For 15 crystals of 5 elements I calculated the density and volume per atom with r2SCAN+D3(BJ), using the unnamed code. The results are in the table below. Mean atomic masses are not from the calculations but from the formulas.

| crystal | structure | mean atomic mass (u) | density (g/cm³) | volume per atom (Å³) |
|---|---|---|---|---|
| H3C8NOF2 | P2_1/c | 11.14 | 1.85 | 10.007 |
| H5C9SClO | P-1 | 11.57 | 1.75 | 10.976 |
| PdH12C12N2Cl4 | P-1 | 13.95 | 2.03 | 11.387 |
| CuH12C4Br2N20 | P4nc | 14.45 | 2.26 | 10.619 |
| PH2SeC8F3 | P-1 | 17.67 | 2.31 | 12.675 |
| Sb2H2C9S2Cl2 | P-1 | 28.74 | 2.76 | 17.273 |
| H2C6S2I2O | P-1 | 31.38 | 3.09 | 16.854 |
| TeH2C6S2I2 | P-1 | 39.97 | 3.35 | 19.831 |
| AlGa2In3Se3S3 | Cm | 70.33 | 4.60 | 25.372 |
| ZrHfSn4Se4S8 | Cm | 73.16 | 5.10 | 23.826 |
| AlGaIn2Se3S | P3m1 | 74.41 | 4.73 | 26.102 |
| Al2Ga2GeSb2Te | C2 | 79.64 | 4.80 | 27.532 |
| AlGa2Tl3Se3S3 | Cm | 92.72 | 6.00 | 25.682 |
| Hf2ReWSe3S5 | Pm | 93.69 | 7.51 | 20.713 |
| WMo2Te2Se2S2 | P3m1 | 94.78 | 7.26 | 21.688 |

Density ranges from 1.75 g/cm³ for H5C9SClO up to 7.51 g/cm³ for Hf2ReWSe3S5. As a rule, the higher the mean atomic mass, the higher the density, although the trend is not strict. One exception is H5C9SClO: its mean atomic mass is higher than that of H3C8NOF2 (11.57 u against 11.14 u), yet its density is lower (1.75 g/cm³ against 1.85 g/cm³). H5C9SClO has the heavier atoms and still the lower density. Density is the mean atomic mass over the volume per atom, and each atom of H5C9SClO takes up more room, 10.976 Å³ compared with 10.007 Å³ for H3C8NOF2. Mean density: 2.42 g/cm³ for the 8 crystals that contain carbon, 5.71 g/cm³ for all others.